Below are elastic constant C44, density, Debye temperature and longitudinal speed of sound of 11 crystals of three elements, all computed with PBEsol using GPAW.

| crystal | structure | C44 (GPa) | density (g/cm³) | elastic Debye temperature (K) | longitudinal speed of sound (km/s) |
|---|---|---|---|---|---|
| PtWMo2 | P4/mmm | 193 | 15.60 | 388.9 | 5.496 |
| Zr2HfN3 | P-3m1 | 209 | 9.58 | 608.8 | 7.216 |
| Zr3HfN4 | P4/mmm | 128 | 9.05 | 627.7 | 7.430 |
| GePbC2 | P-4m2 | 117 | 8.54 | 444.0 | 5.551 |
| GaTlSb2 | P-4m2 | 26 | 6.67 | 183.3 | 3.273 |
| ZnGeAs2 | I-42d | 52 | 5.33 | 321.6 | 4.798 |
| AlCuSe2 | I-42d | 40 | 4.82 | 295.4 | 4.823 |
| MgCuSe2 | P-6m2 | 12 | 4.70 | 209.6 | 4.174 |
| YAlO3 | P3m1 | 57 | 4.61 | 404.6 | 5.667 |
| ZnIn2S4 | P-42m | 33 | 4.31 | 267.7 | 4.141 |
| Mg2SeS | P-4m2 | 24 | 2.73 | 283.5 | 5.231 |

The highest density belongs to PtWMo2 (15.60 g/cm³), the lowest to Mg2SeS (2.73 g/cm³). Where the elastic constant C44 is higher, the density is usually higher too.

This does not hold for YAlO3 and GaTlSb2. Although YAlO3 has the higher elastic constant C44 (57 GPa against 26 GPa), its density of 4.61 g/cm³ is lower than the 6.67 g/cm³ of GaTlSb2. The 3 crystals that contain selenium have a mean density of 4.08 g/cm³, the others one of 7.96 g/cm³.